# Computed bulk modulus, elastic constant C44, density and volume per atom of crystals of space group R3m that contain nitrogen

The table below lists 10 crystals of space group R3m that contain nitrogen with their bulk modulus, elastic constant C44, density and volume per atom, all calculated with PET-OMat-S in UPET.

```
crystal    bulk modulus (GPa)  C44 (GPa)  density (g/cm³)  volume per atom (Å³)
Nb3CN                  238.75       84.1             7.79                 12.99
CaHfPN                 112.41       82.6             6.57                 16.66
GaIn4N5                124.46       51.5             6.53                 15.24
ScAlIn2N4              185.79       95.8             6.45                 11.50
Ga5AsN4                123.80       56.2             5.83                 13.65
YSc3InN5               178.05       99.5             5.45                 12.45
YSc3GaN5               182.98       77.2             5.11                 11.80
YSc3AlN5               191.04      122.5             4.62                 11.54
B4AsPN2                193.05      150.8             3.94                  9.33
B2PN                   216.14      184.0             3.14                  8.80
```

As a rule of thumb for this table, the higher the elastic constant C44, the smaller the volume per atom, although the trend is not strict. One exception is Nb3CN compared with YSc3GaN5: Nb3CN has the higher elastic constant C44 of the two (84.1 GPa against 77.2 GPa), yet its volume per atom is larger (12.99 Å³ against 11.80 Å³). A further exception shows up for CaHfPN and Ga5AsN4. With 82.6 GPa against 56.2 GPa, CaHfPN has the higher elastic constant C44 of the two, while its volume per atom (16.66 Å³) is larger than that of Ga5AsN4 (13.65 Å³). For Nb3CN the elastic constant C44 is 84.1 GPa and for CaHfPN it is 82.6 GPa, which is nearly the same. The volumes per atom differ clearly, though, at 12.99 Å³ and 16.66 Å³. The highest elastic constant C44 in the table belongs to B2PN (184.0 GPa), and the lowest to GaIn4N5 (51.5 GPa).

These results do not tell us which of the crystals can be made. Some of them exist only on paper.